## Substitution energy and distance to the site's neighbours in a set of cadmium-doped crystals that contain carbon

For 10 cadmium-doped crystals that contain carbon, the table lists the substitution energy and distance to the site's neighbours as computed with r2SCAN. I ran all calculations in the unnamed code.

```
crystal	crystal structure	defect	substitution energy (eV)	mean distance to neighbours (Å)
Ti3AlC	Pm-3m	Cd-doped, cell of 35 atoms	0.57	3.00
NaIn2TlC2	P-6m2	Cd-doped, cell of 24 atoms	0.58	3.63
Ti2InC	P6_3/mmc	Cd-doped, cell of 32 atoms	0.61	3.08
Sc6In2CN	Fm-3m	Cd-doped, cell of 40 atoms	0.79	3.17
Nb2GaC	P6_3/mmc	Cd-doped, cell of 32 atoms	1.06	3.02
TiV3Al2C2	P3m1	Cd-doped, cell of 32 atoms	1.14	2.87
Al2TeC	R3m	Cd-doped, cell of 64 atoms	1.49	2.17
CuBC4N4	P-43m	Cd-doped, cell of 40 atoms	2.31	2.16
TaC	rock salt	Cd-doped, cell of 54 atoms	4.98	2.33
SiC	P6_3mc	Cd-doped, cell of 48 atoms	5.92	2.16
```

Crystals with a higher substitution energy tend to have a smaller distance to the site's neighbours. Compare Cd-doped Sc6In2CN and Cd-doped Ti3AlC. The substitution energy of Cd-doped Sc6In2CN is higher (0.79 eV against 0.57 eV), but its distance to the site's neighbours is larger (3.17 Å against 3.00 Å), contrary to the tendency. The 3 crystals that contain indium have a mean distance to the site's neighbours of 3.29 Å, against 2.53 Å for the rest. The defects are treated as neutral, and each energy assumes that atoms are exchanged with the pure elements.